Results for crystals that contain selenium: volume per atom and density

Calculations with PBE in VASP 6.6.1 provide the volume per atom and density of 14 crystals that contain selenium, which are set out in the table below. The mean atomic mass listed in the table is not a result of the calculations but follows directly from the chemical formula.

```
crystal                     volume per atom (Å³)  mean atomic mass (u)  density (g/cm³)
Pb2Se (P4_2/nmc)                            33.5                 164.5             8.14
In2Se (antifluorite)                        33.5                 102.9             5.09
PbSe (P1)                                   32.0                 143.1             7.43
Sb2Se3 (P-3m1)                              30.0                  96.1             5.32
Pb3Se (Cu3Au type)                          29.7                 175.1             9.81
ZnSeS (P1)                                  25.6                  58.8             3.82
AsSe2 (CdI2 type)                           25.3                  77.6             5.09
GaBiSe3 (cubic perovskite)                  25.2                 103.1             6.79
TiPdSe4 (P-6m2)                             23.3                  78.4             5.59
MgCdSe2 (R-3m)                              22.4                  73.7             5.47
Zn2BeSe3 (P3m1)                             21.6                  62.8             4.83
Pd2PtSe6 (P-31m)                            20.9                  98.0             7.77
ZnBe3Se (P6/mmm)                            17.9                  34.3             3.18
B2Se (P6_3/mmc)                             11.9                  33.5             4.67
```

Sb2Se3 and Pd2PtSe6 share almost the same mean atomic mass (96.1 u as against 98.0 u), and yet the volume per atom of Sb2Se3, 30.0 Å³, stands clearly apart from the 20.9 Å³ of Pd2PtSe6. As a rough tendency, rather than a strict rule, the volume per atom is larger for those crystals whose mean atomic mass is higher.

The comparison between Pd2PtSe6 and ZnSeS does not fit this picture. The mean atomic mass of Pd2PtSe6 is 98.0 u, higher than the 58.8 u of ZnSeS, but the volume per atom of Pd2PtSe6 is smaller, at 20.9 Å³ compared with 25.6 Å³. Taken as a group, the 3 crystals that contain lead show a mean volume per atom of 31.7 Å³, compared with 23.4 Å³ for the others.